The table below lists the formation energy, density of states near the Fermi level, mean nearest-neighbour distance and density of 11 crystals that contain tin, all calculated with PBEsol in VASP 6.6.1.

| crystal | structure | formation energy (eV/atom) | DOS within 0.2 eV of the Fermi level (states/eV per atom) | mean nearest-neighbour distance (Å) | density (g/cm³) |
|---|---|---|---|---|---|
| Ge4Sn | I-4m2 | 0.04 | 0.06 | 2.522 | 5.419 |
| CaMg5GeSnO2 | Amm2 | -1.21 | 0.12 | 2.321 | 3.860 |
| BaMn2SnO6 | P4/mmm | -1.87 | 0.23 | 2.060 | 6.784 |
| PtSnBi2O6 | R-3 | -1.03 | 0.28 | 2.191 | 9.622 |
| Ag3Pd3Sn2 | R3m | -0.31 | 0.33 | 2.758 | 10.918 |
| AuPd2Sn2 | P3m1 | -0.42 | 0.33 | 2.688 | 11.214 |
| CuAuPdSn | Pmm2 | -0.24 | 0.39 | 2.743 | 12.611 |
| In2CuSn | P2_1/m | 0.00 | 0.40 | 2.757 | 7.857 |
| LiMgSn | half-Heusler | -0.13 | 0.43 | 2.749 | 3.892 |
| Sn6BiAs | R3m | 0.00 | 0.43 | 2.893 | 7.562 |
| HfNi4Sn | F-43m | -0.43 | 0.86 | 2.541 | 11.189 |

BaMn2SnO6 has the smallest mean nearest-neighbour distance in the set, 2.060 Å, while that of Sn6BiAs is the largest, at 2.893 Å. In most rows, mean nearest-neighbour distance and formation energy move together: a larger mean nearest-neighbour distance usually comes with a higher formation energy. Ag3Pd3Sn2 and Ge4Sn do not fit the pattern. The mean nearest-neighbour distance of Ag3Pd3Sn2, 2.758 Å, is larger than that of Ge4Sn, 2.522 Å, but its formation energy is lower: -0.31 eV/atom versus 0.04 eV/atom.